Worked example: volume per atom, minimum optical phonon frequency and elastic constant C33 of crystals of space group R-3m

For this exercise we calculated the volume per atom, minimum optical phonon frequency and elastic constant C33 of 7 crystals of space group R-3m with EAM, using LAMMPS 22 Jul 2025, and collected the results in the table.

| crystal | volume per atom (Å³) | min. optical phonon at Γ (cm⁻¹) | C33 (GPa) |
|---|---|---|---|
| Al4Cu | 15.7 | 72.26 | 111 |
| Al2Co2Cu | 13.3 | 71.35 | 171 |
| NiAg | 14.6 | 94.14 | 200 |
| Ni4Pt | 11.6 | 58.84 | 296 |
| AlCo4Ni2Pt | 11.8 | 100.06 | 322 |
| Fe5Co4Ni | 11.4 | 103.24 | 342 |
| TaW3 | 16.3 | 103.50 | 471 |

No crystal in the table exceeds TaW3 in elastic constant C33 (471 GPa), and none falls below Al4Cu (111 GPa). Crystals with a higher elastic constant C33 mostly have a higher minimum optical phonon frequency as well, although this is a tendency rather than a strict rule. Compare Ni4Pt with Al4Cu. Although Ni4Pt has the higher elastic constant C33 of the two (296 GPa against 111 GPa), its minimum optical phonon frequency of 58.84 cm⁻¹ is lower than the 72.26 cm⁻¹ of Al4Cu. Averaged over the 3 crystals that contain aluminium, the elastic constant C33 is 201 GPa. For the remaining crystals the average is 327 GPa.